We ran PBEsol calculations in the unnamed code on 13 silver-doped crystals, and what you see in the table are the resulting distance to the site's neighbours, change in volume per atom and density of states near the Fermi level.

| crystal | crystal structure | defect | mean distance to neighbours (Å) | change in volume (%) | DOS within 0.4 eV of the Fermi level (states/eV per atom) |
|---|---|---|---|---|---|
| Li7Mg | P-6m2 | Ag-doped, cell of 48 atoms | 2.92 | -1.98 | 0.448 |
| Pt2Si | P31m | Ag-doped, cell of 27 atoms | 2.83 | 0.40 | 0.141 |
| PtMo3 | Pm-3n | Ag-doped, cell of 32 atoms | 2.78 | 0.21 | 0.953 |
| Pt3Ru2 | R-3m | Ag-doped, cell of 35 atoms | 2.78 | 0.21 | 1.028 |
| FePd3 | Cu3Au type | Ag-doped, cell of 32 atoms | 2.73 | 0.44 | 1.038 |
| V3Pd | Pm-3n | Ag-doped, cell of 32 atoms | 2.69 | 0.47 | 1.335 |
| Sr2AlGa3Au4 | C222 | Ag-doped, cell of 30 atoms | 2.62 | 0.19 | 0.437 |
| CuPd | CsCl type | Ag-doped, cell of 32 atoms | 2.59 | 0.41 | 0.857 |
| SrNi2Ge | P6_3/mmc | Ag-doped, cell of 32 atoms | 2.59 | 1.45 | 0.603 |
| MoP2 | Cmc2_1 | Ag-doped, cell of 36 atoms | 2.58 | 1.43 | 0.228 |
| Cu3AsSe4 | I-42m | Ag-doped, cell of 32 atoms | 2.54 | 1.60 | 0.407 |
| Mg2VO4 | spinel | Ag-doped, cell of 28 atoms | 2.29 | 2.76 | 0.343 |
| Ru2B3 | P6_3/mmc | Ag-doped, cell of 40 atoms | 2.26 | 1.17 | 0.234 |

A crystal with a larger change in volume per atom here usually has a smaller distance to the site's neighbours, though it isn't a strict rule. Not every crystal fits, though. Ag-doped Pt2Si has a change in volume per atom of 0.40 % against 0.19 % for Ag-doped Sr2AlGa3Au4, but its distance to the site's neighbours, at 2.83 Å, is larger than the 2.62 Å of Ag-doped Sr2AlGa3Au4.